Below are calculated bulk modulus, Grüneisen parameter and formation energy for 12 crystals that contain ruthenium. The calculations used PET-OMAD-S and ran in UPET. No calculation went into the mean atomic mass. The formula determines it.

```
crystal      structure  bulk modulus (GPa)  Grüneisen parameter at 300 K  formation energy (eV/atom)  mean atomic mass (u)
VRuSi     half-Heusler              201.56                         1.977                      -0.264                  60.0
Ti2CuRu         P4/mmm              160.49                         1.944                      -0.369                  65.1
LiGa2Ru        Heusler              118.13                         1.871                      -0.343                  61.9
Al4Ru3Os         Im-3m              213.24                         1.802                      -0.558                  75.2
Ti3Ru2Os         P-3m1              215.35                         1.794                      -0.724                  89.3
ScTi3Ru4         Im-3m              190.03                         1.749                      -0.700                  74.1
Sc3ZrRu4         Im-3m              150.79                         1.674                      -0.577                  78.8
LaRu2P2         I4/mmm              109.61                         1.666                      -1.082                  80.6
ScRu         CsCl type              141.10                         1.555                      -0.504                  73.0
Ti4Be3Ru         Im-3m              144.39                         1.415                      -0.246                  39.9
RuTe2             Pa-3              111.19                         1.393                      -0.318                 118.8
RuB2              Fddd              293.06                         1.026                      -0.202                  40.9
```

Does the formation energy follow the Grüneisen parameter here? Not in any clear way.